### Electron affinity and ionisation energy in a set of films that contain zinc

For 10 films that contain zinc, the electron affinity and ionisation energy were calculated with LDA using CP2K, and the results are collected in the table below. The crystal structures were relaxed beforehand with PBE, a different method from the one used for the values here.

| crystal | crystal structure | film | electron affinity (eV) | ionisation energy (eV) |
|---|---|---|---|---|
| MgZn3O4(010) | Amm2 | 7.9 Å | 6.0 | 6.10 |
| MgZnO2(010) | C2/m | 4.6 Å | 4.8 | 4.82 |
| MgZnCdO3(11-20) | P3m1 | 4.7 Å | 4.7 | 5.72 |
| ZnCdSe2(11-20) | R3m | 12.6 Å | 4.6 | 5.77 |
| ZnCd2SeS2(11-20) | P3m1 | 6.2 Å | 4.3 | 5.97 |
| Zn4CdSe5(100) | I-4m2 | 8.2 Å | 4.2 | 5.74 |
| ScZnInO4(11-20) | R3m | 3.4 Å | 4.2 | 6.35 |
| ZnS(11-20) | R3m | 7.7 Å | 3.8 | 6.22 |
| MgZnSeS(11-20) | P3m1 | 6.0 Å | 3.7 | 6.19 |
| K4ZnP2(11-20) | R-3m | 5.7 Å | 1.8 | 2.33 |

There is no evident trend linking the ionisation energy to the electron affinity across these entries. The highest ionisation energy in the table belongs to ScZnInO4(11-20) (6.35 eV). The lowest ionisation energy belongs to K4ZnP2(11-20) (2.33 eV).